### Crystals that contain caesium: maximum zone-centre phonon frequency without LO shift and electronic permittivity

The table lists maximum zone-centre phonon frequency without LO shift and electronic permittivity for 12 crystals that contain caesium. All values were calculated with PBEsol in VASP.

\begin{tabular}{lrr}
\hline
crystal & max. phonon at Γ, no LO shift (cm⁻¹) & electronic relative permittivity \\
\hline
Cs2PtCl4 (P4/mmm) & 330.4 & 2.734 \\
Cs2NaI3 (P-3m1) & 128.8 & 3.104 \\
CsKNb2O6 (R3m) & 842.5 & 5.266 \\
CsZnBr3 (P6\_3/mmc) & 198.9 & 3.650 \\
Cs2NaScBr6 (Fm-3m) & 243.6 & 3.409 \\
Cs2AgBiCl6 (Fm-3m) & 273.8 & 4.460 \\
CsMgBr3 (P6\_3/mmc) & 328.6 & 3.212 \\
Cs3TaO8 (I-42m) & 900.6 & 2.982 \\
Cs2YAgCl6 (Fm-3m) & 294.5 & 3.316 \\
CsTaO3 (cubic perovskite) & 421.9 & 6.452 \\
Cs2PdBr4 (P4/mmm) & 252.4 & 3.000 \\
Cs2HgSe (Heusler) & 79.8 & 6.720 \\
\hline
\end{tabular}

Maximum zone-centre phonon frequency without LO shift does not tell us much about electronic permittivity here. There is no clear pattern. The highest electronic permittivity in the table belongs to Cs2HgSe. The lowest belongs to Cs2PtCl4.